**Comparison of density of states near the Fermi level and maximum atomic spin moment across manganese-doped crystals that contain silicon**

This page collects the density of states near the Fermi level and maximum atomic spin moment of 10 manganese-doped crystals that contain silicon, as calculated with PBEsol in the unnamed plane-wave code.

| crystal | crystal structure | defect | DOS within 0.4 eV of the Fermi level (states/eV per atom) | max. spin moment of an atom (μB) |
|---|---|---|---|---|
| CoSi | CsCl type | Mn-doped, cell of 32 atoms | 0.7 | 3.3 |
| SiGe2C | P3m1 | Mn-doped, cell of 32 atoms | 0.2 | 3.3 |
| NiSi2 | fluorite | Mn-doped, cell of 24 atoms | 0.3 | 3.2 |
| WSi2 | I4/mmm | Mn-doped, cell of 27 atoms | 0.2 | 3.1 |
| NiRuSi | Pm | Mn-doped, cell of 24 atoms | 0.7 | 2.6 |
| HfTiSi2Ge2 | F222 | Mn-doped, cell of 36 atoms | 0.3 | 1.6 |
| LaFeSi | P4/nmm | Mn-doped, cell of 24 atoms | 0.9 | 1.5 |
| TiNbSi4 | F222 | Mn-doped, cell of 36 atoms | 0.3 | 1.2 |
| CoNi3Si4 | Pm | Mn-doped, +2% biaxial strain in the (100) plane, cell of 32 atoms | 0.3 | 0.6 |
| MoSi2 | I4/mmm | Mn-doped, cell of 27 atoms | 0.2 | 0.5 |

Across these crystals, the density of states near the Fermi level and the maximum atomic spin moment do not appear to be related in any obvious way.